Values of minimum direct gap, electron affinity and ionisation energy for a set of films with (010) faces

The table lists minimum direct gap, electron affinity and ionisation energy for 16 films with (010) faces. I calculated every value with HSE06@PBE, running GPAW. Before these calculations, I relaxed the structures with PBE.

```
crystal               crystal structure                     film  minimum direct gap (eV)  electron affinity (eV)  ionisation energy (eV)
LuTaO4(010)                        C2/c                   16.3 Å                    5.499                   3.012                     8.5
SiGeO4(010)                        Cmmm                   12.4 Å                    3.917                   5.276                     9.2
AlGa3AsP3(010)                       Cm                    3.9 Å                    2.770                   3.437                     6.1
ZnCd2SeS2(010)                     Imm2                    4.1 Å                    2.737                   3.460                     6.2
ZnCdHgS3(010)                        Cm                    8.1 Å                    2.349                   4.257                     6.6
Al4GaAsP4(010)                       Cm                    7.9 Å                    2.278                   3.975                     6.1
Ag2S(010)                          Cmcm                   14.8 Å                    2.216                   4.071                     6.3
BiSb3Te5Se(010)                      Cm                    4.3 Å                    2.135                   3.308                     5.4
TlAgTe(010)                        Pnma                    9.9 Å                    1.808                   3.377                     5.2
AlGaInAs3(010)                     Imm2                    8.3 Å                    1.716                   3.671                     5.4
ZnCdO2(010)                      Pmc2_1                   12.1 Å                    1.647                   5.245                     6.9
Al2GaAs2P(010)                       Cm                    6.0 Å                    1.338                   4.764                     5.8
LiSbSe2(010)                         Cm                    5.7 Å                    1.279                   4.101                     5.4
Al5Ga5In5Sb6As9(010)                  –  10 Å, Sb at the surface                    1.048                   3.831                     4.7
Ge4SnTe4S(010)                       Cm                    6.3 Å                    1.026                   4.104                     5.1
Ge2SnTe3(010)                        Cm                    8.6 Å                    1.023                   3.919                     4.9
```

Where the minimum direct gap is larger, the ionisation energy tends to be higher too. Compare AlGa3AsP3(010) with ZnCdO2(010). The minimum direct gap of AlGa3AsP3(010) is larger (2.770 eV against 1.647 eV), and still its ionisation energy of 6.1 eV is lower than that of ZnCdO2(010), which is 6.9 eV. Likewise, TlAgTe(010) has a larger minimum direct gap than Al2GaAs2P(010), 1.808 eV against 1.338 eV, but a lower ionisation energy, 5.2 eV against 5.8 eV. A mean ionisation energy of 8.2 eV holds for the 3 crystals that contain oxygen, compared with 5.6 eV for the others.